The table we put together listed the density of states near the Fermi level, substitution energy and change in volume per atom of 20 point defects in crystals that contain oxygen, all calculated with PBEsol in the unnamed code.

| crystal | crystal structure | defect | DOS within 0.4 eV of the Fermi level (states/eV per atom) | substitution energy (eV) | change in volume (%) |
|---|---|---|---|---|---|
| TiIrO4 | Cmmm | Al-doped, cell of 24 atoms | 0.35 | -5.75 | -2.1 |
| Fe2SeO | Cmmm | Br-doped, cell of 32 atoms | 0.94 | 3.62 | 3.9 |
| La3SnO3 | C2/m | As-doped, cell of 28 atoms | 0.23 | 4.44 | 3.5 |
| InCu3O2 | R-3m | Ni-doped, cell of 24 atoms | 0.21 | 0.06 | -2.4 |
| La3AlO | Pm-3m | N-doped, cell of 40 atoms | 0.65 | 2.74 | 0.5 |
| Ca3NbO4 | Pm-3m | Mg-doped, cell of 32 atoms | 0.39 | 0.91 | -1.8 |
| Ba2Nb5O9 | P4/mmm | La-doped, cell of 32 atoms | 0.26 | 0.47 | -0.7 |
| MnO2 | rutile | V-doped, cell of 24 atoms | 0.23 | -2.32 | 1.0 |
| LaCu7O12 | Im-3 | Cd-doped, cell of 40 atoms | 0.46 | 0.14 | 3.1 |
| NbO | Pm-3m | F-doped, cell of 24 atoms | 0.47 | 1.88 | 1.0 |
| RuO2 | Pa-3 | N-doped, cell of 48 atoms | 0.56 | 2.52 | 0.1 |
| BaRuO3 | P6_3/mmc | P-doped, cell of 30 atoms | 0.62 | 4.20 | 4.2 |
| LuCu2O4 | I4_1/a | Hg-doped, cell of 28 atoms | 0.38 | 1.53 | 3.4 |
| TiV3O8 | Cmmm | N-doped, cell of 24 atoms | 0.41 | 3.19 | 1.5 |
| Cd5HgO6 | C2/m | Ga-doped, cell of 36 atoms | 0.04 | -1.68 | -0.8 |
| CoO | R-3m | Li-doped, cell of 28 atoms | 0.85 | -3.14 | -0.4 |
| VO2 | P4_2/mnm | S-doped, cell of 24 atoms | 0.54 | 3.94 | 5.0 |
| Zr5Ga3O | P6_3/mcm | Sn-doped, cell of 36 atoms | 0.60 | 1.59 | 0.6 |
| IrO2 | Pa-3 | In-doped, cell of 24 atoms | 0.59 | -1.27 | 2.7 |
| Hf2CO | R-3m | Ti-doped, cell of 28 atoms | 0.29 | 0.00 | -1.1 |

- As-doped La3SnO3 stood out with the highest substitution energy of the set, 4.44 eV, and Al-doped TiIrO4 with the lowest substitution energy, -5.75 eV.
- There was a rough trend: a higher substitution energy tended to come with a larger change in volume per atom.
- Take Mg-doped Ca3NbO4 and V-doped MnO2. Mg-doped Ca3NbO4 had a higher substitution energy (0.91 eV vs. -2.32 eV) but a smaller change in volume per atom (-1.8 % vs. 1.0 %), which went against the trend.

For the defects, we used neutral charge states and energies relative to the pure elements, with which atoms were exchanged.